The mean nearest-neighbour distance, surface energy and density of states near the Fermi level shown here for 8 films with (110) faces that contain silver come from r2SCAN calculations run in VASP.

\begin{tabular}{lrrrrr}
\hline
crystal & crystal structure & film & mean nearest-neighbour distance (Å) & surface energy (J/m²) & DOS within 0.2 eV of the Fermi level (states/eV per atom) \\
\hline
ZrAg(110) & P4/nmm & 7.3 Å & 2.8682 & 1.618 & 0.857 \\
Ag5Au4(110) & I4/mmm & 18.3 Å & 2.8833 & 0.945 & 0.245 \\
TiCu2AgW(110) & I4mm & 7.7 Å & 2.5878 & 1.843 & 0.879 \\
YAg(110) & CsCl type & 12.7 Å & 3.0583 & 1.079 & 0.722 \\
Al3Cu2Ag(110) & P2/m & 9.5 Å & 2.4548 & 0.792 & 0.228 \\
ScAg(110) & CsCl type & 9.6 Å & 2.8626 & 1.250 & 0.956 \\
CdAg(110) & CsCl type & 9.4 Å & 2.9117 & 0.776 & 0.311 \\
NiCu2Ag(110) & P4mm & 7.6 Å & 2.4433 & 1.546 & 0.591 \\
\hline
\end{tabular}

Crystals with a higher density of states near the Fermi level tend to have a higher surface energy as well. Not every pair fits. The density of states near the Fermi level of ScAg(110) is higher than that of ZrAg(110) (0.956 states/eV per atom against 0.857 states/eV per atom), and still the surface energy of ScAg(110) is lower (1.250 J/m² against 1.618 J/m²).